We calculated Young's modulus, volume per atom, formation energy and bulk modulus for 13 crystals of space group Immm. The method was PBEsol, and the program was the unnamed code.

```
crystal,Young's modulus (GPa),volume per atom (Å³),formation energy (eV/atom),bulk modulus (GPa)
Ti2SiGeO8,336.49,9.5,-2.660,240
YSc4N5,365.14,11.8,-1.982,201
YSc2N3,348.99,12.2,-1.938,194
TiIr2WO8,218.92,10.7,-1.714,275
Ti3CN2,502.72,9.5,-1.625,290
Ti2CrN3,445.93,9.0,-1.464,291
Y2TaP3O,128.02,19.3,-1.409,119
Ta2NbC3,550.09,11.0,-0.673,337
Ta2VC3,542.10,10.3,-0.598,330
CoWMo2Si8,346.89,13.0,-0.424,212
MoB4,587.29,8.4,-0.214,292
WB4,603.33,8.5,-0.162,302
ZrHf2MoPb2,75.02,21.7,-0.028,109
```

ZrHf2MoPb2 has the largest volume per atom in the table, at 21.7 Å³. MoB4 has the smallest, at 8.4 Å³. Crystals with a higher Young's modulus mostly have a smaller volume per atom. One exception involves Ta2NbC3 and Ti2SiGeO8. Of the two, Ta2NbC3 has the higher Young's modulus, 550.09 GPa to 336.49 GPa. Its volume per atom, at 11.0 Å³, is larger than the 9.5 Å³ of Ti2SiGeO8.